Calculated densities of states near the Fermi level of crystals that contain aluminium

This table collects 13 crystals that contain aluminium together with their densities of states near the Fermi level. The values come from calculations with PBEsol, run in FLEUR. The crystal structures themselves come from an earlier relaxation with r2SCAN, a separate method. One column is different from the rest: the mean atomic mass follows from the formula and is not a calculated result.

```
crystal      structure  mean atomic mass (u)  DOS within 0.2 eV of the Fermi level (states/eV per atom)
Nb3Al            Pm-3n                 76.43                                                      1.574
Al3Cu       Cu3Au type                 36.12                                                      0.358
Al3Pt2           P-3m1                 94.22                                                      0.173
Al3NiAg2        P4/mmm                 59.23                                                      0.242
BaAlGa           P-6m2                 78.01                                                      0.701
TiAlCo4          F-43m                 51.76                                                      1.138
AlW2Mo3             Pm                113.75                                                      0.554
Al3Co2           P-3m1                 39.76                                                      0.782
Al2TeO2         I4/mmm                 42.71                                                      0.302
Al3Ni2Ag        P4/mmm                 51.03                                                      0.317
TiAl2             Cmcm                 33.94                                                      0.724
Al2FeCo4W         R-3m                 66.17                                                      0.812
Al4Co2CuRu      I4/mmm                 48.80                                                      0.372
```

If you compare the density of states near the Fermi level with the mean atomic mass, no clear pattern shows up in this table.